### Calculated lattice parameter c, lattice parameter b and density of states near the Fermi level of crystals of space group Pmc2_1

This memo collects calculated lattice parameter c, lattice parameter b and density of states near the Fermi level for 11 crystals of space group Pmc2_1. The calculations were run with r2SCAN in the unnamed code.

```
crystal   c (Å)   b (Å)  DOS within 0.2 eV of the Fermi level (states/eV per atom)
Pd2SiGe  5.6498  6.2064                                                      0.239
VCrAs2   5.7104  6.1523                                                      0.753
Pt2SiGe  5.6996  6.0514                                                      0.223
NiIrSi2  5.3762  5.9123                                                      0.306
CoNiGe2  5.2200  5.9020                                                      0.274
NiPtSi2  5.3639  5.8119                                                      0.220
Ni2SiGe  5.1820  5.6895                                                      0.280
Zr2SiC   6.7802  5.0660                                                      0.232
Hf2SiC   6.6530  4.9909                                                      0.200
TiPdSi2  6.6506  4.7675                                                      0.388
TiPtSi2  6.6164  4.6418                                                      0.367
```

At the upper end of the density of states near the Fermi level values is VCrAs2, with 0.753 states/eV per atom. At the lower end is Hf2SiC, with 0.200 states/eV per atom. In this table, the density of states near the Fermi level and the lattice parameter c show no clear relation to each other.